## Values of density, formation energy and mean nearest-neighbour distance for crystals that contain platinum

This table lists the density, formation energy and mean nearest-neighbour distance of 13 crystals that contain platinum, calculated with PBEsol in the unnamed code. The mean atomic mass isn't a calculated result. It follows directly from the formula.

| crystal | structure | density (g/cm³) | formation energy (eV/atom) | mean atomic mass (u) | mean nearest-neighbour distance (Å) |
|---|---|---|---|---|---|
| NiAg2PtRu4 | P4/mmm | 12.8 | 0.640 | 109.22 | 2.6316 |
| Fe3Co10Pt | P3m1 | 10.2 | 0.079 | 68.00 | 2.4466 |
| NiCu8Ag6Pt | Pm | 10.7 | 0.076 | 88.09 | 2.5707 |
| PtBi2 | Pa-3 | 13.4 | -0.244 | 204.35 | 2.7772 |
| Ta8Ni3Pt | I4/m | 16.0 | -0.294 | 151.56 | 2.5314 |
| Ni3PtSi4Ge4 | I4/mmm | 7.2 | -0.355 | 64.50 | 2.3852 |
| VPt4 | I4/m | 19.0 | -0.378 | 166.25 | 2.7023 |
| Zn3AgPt4 | I4/mmm | 15.6 | -0.395 | 135.54 | 2.6960 |
| TiPt8 | I4/mmm | 19.9 | -0.466 | 178.72 | 2.7129 |
| Cu2PtO4 | I4_1/a | 8.6 | -0.477 | 55.17 | 1.8828 |
| Al4Ni3Pt | Pm | 7.9 | -0.682 | 59.89 | 2.4258 |
| PtIrSi2 | P2_1/m | 12.7 | -0.789 | 110.87 | 2.4053 |
| Hf2CoNi2PtSi4 | Cm | 10.1 | -0.812 | 84.07 | 2.3715 |

At 19.9 g/cm³, the density of TiPt8 is the highest density here. The lowest density is that of Ni3PtSi4Ge4, at 7.2 g/cm³. Crystals with a higher mean atomic mass tend to have a higher density as well. Not every pair fits. The mean atomic mass of PtBi2 is higher than that of Ta8Ni3Pt (204.35 u against 151.56 u), and still the density of PtBi2 is lower (13.4 g/cm³ against 16.0 g/cm³). Even with heavier atoms, PtBi2 ends up less dense than Ta8Ni3Pt. Each atom of PtBi2 takes up 25.3 Å³, while each atom of Ta8Ni3Pt takes up 15.8 Å³. Density is mean atomic mass divided by volume per atom, and the gap in volume is the larger effect. Ni3PtSi4Ge4 breaks the pattern too when set against Cu2PtO4. Its mean atomic mass is higher (64.50 u compared with 55.17 u), but the density of Ni3PtSi4Ge4 (7.2 g/cm³) is lower than that of Cu2PtO4 (8.6 g/cm³). The density of Ni3PtSi4Ge4 is lower than that of Cu2PtO4, even though its atoms are heavier. The reason is that they take up more room: 14.9 Å³ per atom against 10.6 Å³. Since density is the mean atomic mass divided by the volume per atom, the extra volume more than cancels the extra mass.

Calculations like these don't show whether all of these crystals can actually be made, and some of them exist only on paper.